**Mean nearest-neighbour distance and ionisation energy of single layers**

Calculations with revPBE in Quantum ESPRESSO gave the mean nearest-neighbour distance and ionisation energy of 8 single layers, which are collected in the table.

| crystal | mean nearest-neighbour distance (Å) | ionisation energy (eV) |
|---|---|---|
| HfBrN | 2.4022 | 6.248 |
| InI | 3.2852 | 4.980 |
| MoS2 | 2.4195 | 5.824 |
| InCl | 2.8747 | 5.253 |
| ZrTe2O8 | 1.8601 | 8.867 |
| HfNCl | 2.3457 | 6.721 |
| InBr | 3.0525 | 5.108 |
| MoSe2 | 2.5498 | 5.236 |

Among these crystals the mean nearest-neighbour distance is largest for InI (3.2852 Å) and smallest for ZrTe2O8 (1.8601 Å). The data indicate that a smaller mean nearest-neighbour distance is usually found alongside a higher ionisation energy. Compared with MoSe2, InCl has a higher ionisation energy, 5.253 eV against 5.236 eV. Its mean nearest-neighbour distance, however, is larger: 2.8747 Å against 2.5498 Å.